We calculated the density and volume per atom of 15 crystals of three elements with PBEsol, using VASP. The results are summarized in the table. Mean atomic masses are derived from the formulas and are not outputs of the calculations.

```
crystal   structure  density (g/cm³)  mean atomic mass (u)  volume per atom (Å³)
NbRu3C        Pm-3m            10.52                    82                 12.88
WSeS           C2/m             8.50                    98                 19.21
LaRu3Si2     P6/mmm             8.43                    83                 16.36
TlHO4         F-43m             7.13                    45                 10.46
BeCd2O3        Amm2             6.82                    47                 11.44
Y2HgSe4      P4/mmm             6.78                    99                 24.31
LiHfH5         P4mm             6.18                    27                  7.31
GaCuSe2       P-4m2             5.61                    73                 21.54
Ga2SbAs        Ima2             5.45                    84                 25.61
CdSiSb2       P-4m2             5.30                    96                 30.08
CuAgS2         P3m1             5.16                    59                 18.95
CdPbCl4      P4/mmm             5.10                    77                 25.04
KSi2Sb3       P-3m1             4.84                    77                 26.35
Na2AgBr3      P-3m1             4.37                    66                 24.94
Ti3SiO8        Cmmm             4.28                    25                  9.70
```

On the whole, the volume per atom and the mean atomic mass rise together: a larger volume per atom mostly goes with a higher mean atomic mass. One exception is KSi2Sb3. Its volume per atom of 26.35 Å³ is larger than the 19.21 Å³ of WSeS, but its mean atomic mass, 77 u, is lower than that of WSeS, 98 u.